### Computed values: mean nearest-neighbour distance, density of states near the Fermi level and density of crystals that contain nitrogen

Below are the mean nearest-neighbour distance, density of states near the Fermi level and density of 13 crystals that contain nitrogen. We calculated them with LDA, using VASP. Unlike the other values, the mean atomic mass is simply worked out from the formula.

| crystal | structure | mean nearest-neighbour distance (Å) | DOS within 0.2 eV of the Fermi level (states/eV per atom) | mean atomic mass (u) | density (g/cm³) |
|---|---|---|---|---|---|
| TaN | P-62m | 2.0685 | 0.10 | 97 | 14.6 |
| ZrHfW2N2 | P4mm | 2.1735 | 0.70 | 111 | 14.2 |
| Hf3CN2 | P-3m1 | 2.2380 | 0.26 | 96 | 13.9 |
| TaVCN | P4/mmm | 2.1153 | 0.53 | 64 | 11.1 |
| NbN | P6_3/mmc | 2.2028 | 0.51 | 53 | 8.3 |
| Cr3MoN2 | Imm2 | 1.9318 | 0.73 | 47 | 7.8 |
| Zr2NbN3 | P-3m1 | 2.2333 | 0.35 | 53 | 7.8 |
| ZrN | rock salt | 2.2651 | 0.31 | 53 | 7.5 |
| Zr2CN | Pmmn | 2.2810 | 0.21 | 52 | 7.1 |
| Zr2Ti3N5 | R-3m | 2.1419 | 0.38 | 40 | 6.5 |
| In2AsN | P3m1 | 2.2707 | 0.19 | 80 | 6.4 |
| TiN | NiAs type | 2.0895 | 0.35 | 31 | 5.6 |
| Ca2N | R-3m | 2.3758 | 0.30 | 31 | 2.3 |

The highest density belongs to TaN, with 14.6 g/cm³. The lowest density belongs to Ca2N, with 2.3 g/cm³. Crystals with a higher mean atomic mass tend to have a higher density as well. The rule is not strict. In2AsN and Cr3MoN2 break the pattern. With 80 u against 47 u, In2AsN has the higher mean atomic mass. Its density of 6.4 g/cm³ is lower than the 7.8 g/cm³ of Cr3MoN2. Compare In2AsN with Cr3MoN2. The first has heavier atoms but the lower density. The whole reason is the room they take up: 20.69 Å³ per atom, against 9.88 Å³. Density is mean atomic mass over volume per atom.